**Calculated band gap, effective electron mass, mean nearest-neighbour distance and formation energy for crystals of space group Cm that contain sulfur**

Below are 9 crystals of space group Cm that contain sulfur. For each one, the table shows the band gap, effective electron mass, mean nearest-neighbour distance and formation energy that come out of our PBE calculations in CP2K.

```
crystal       band gap (eV)  electron mass (mₑ)  mean nearest-neighbour distance (Å)  formation energy (eV/atom)
Cd5Te2Se2S              0.4               0.052                               2.6825                       -0.57
Zn4CdTe2Se2S            0.7               0.080                               2.5023                       -0.61
Zn5Te2Se2S              0.8               0.088                               2.4795                       -0.62
Zn4TeS3                 0.7               0.140                               2.4051                       -0.72
Zn8TeSeS6               0.7               0.140                               2.3845                       -0.77
Tl3AsSe2S               0.9               0.414                               2.6675                       -0.32
SiGe2SnS5               0.7               0.652                               2.3606                       -0.27
SrSiGe2S5               0.9               1.609                               2.3912                       -0.63
Ti2Si2SN4O              1.9               2.408                               1.7965                       -1.38
```

The table shows a clear tendency. Crystals whose mean nearest-neighbour distance is larger mostly have an effective electron mass that is smaller. One exception shows up with Tl3AsSe2S and Zn5Te2Se2S: Tl3AsSe2S has the larger mean nearest-neighbour distance (2.6675 Å against 2.4795 Å), and still its effective electron mass is larger, 0.414 mₑ against 0.088 mₑ. Zn4TeS3 and SrSiGe2S5 have almost the same mean nearest-neighbour distance, 2.4051 Å and 2.3912 Å, but their effective electron mass differs clearly: 0.140 mₑ against 1.609 mₑ.